**Formation energy, mean nearest-neighbour distance and density calculated for crystals of space group Cm that contain germanium**

For 16 crystals of space group Cm that contain germanium, the formation energy, mean nearest-neighbour distance and density were calculated with PBE using VASP, and the results are collected in the table. No calculation was needed for the mean atomic mass, which followed from the formula.

```
crystal        formation energy (eV/atom)  mean atomic mass (u)  mean nearest-neighbour distance (Å)  density (g/cm³)
Sc2GeSnO7                         −2.4632                  35.7                                 1.90            4.301
Si6GeC5                            0.0205                  25.1                                 1.93            3.493
Si7Ge2Sn3C2                        0.3183                  51.6                                 2.19            4.218
Na4GeCS6                          −0.6181                  30.7                                 2.23            2.098
CoNi6PdSi4Ge4                     −0.4001                  57.5                                 2.34            7.195
CdSiGe2S5                         −0.2589                  49.6                                 2.39            3.954
Si3Ge5Sn2                          0.0614                  68.5                                 2.47            4.585
Ti8Si5Ge3                         −0.5642                  46.3                                 2.54            4.963
Ge2Bi2Te3S2                       −0.1218                 112.2                                 2.66            5.789
GeSnSb4Se8                        −0.2180                  93.6                                 2.66            5.313
SiGe2PbTe5                        −0.0072                 113.2                                 2.72            5.699
Ga2Ge2Te5                         −0.1004                 102.5                                 2.74            5.899
In2Ge2Te4S                        −0.1434                 101.9                                 2.75            5.841
Ge2Bi2Te4S                        −0.1152                 122.9                                 2.79            6.317
Sc2Ge2Te5                         −0.6772                  97.0                                 2.85            5.460
Ge2BiSbTe5                        −0.0878                 123.8                                 2.87            6.218
```

The mean nearest-neighbour distance ranged from 1.90 Å for Sc2GeSnO7 to 2.87 Å for Ge2BiSbTe5, so these two crystals had the smallest and the largest mean nearest-neighbour distance in the set. The mean atomic mass and the mean nearest-neighbour distance mostly rose together: crystals with a higher mean atomic mass generally showed a larger mean nearest-neighbour distance. The tendency did not hold for SiGe2PbTe5 and Sc2Ge2Te5. Although the mean atomic mass of SiGe2PbTe5 was higher (113.2 u, compared with 97.0 u), its mean nearest-neighbour distance came out smaller (2.72 Å, compared with 2.85 Å).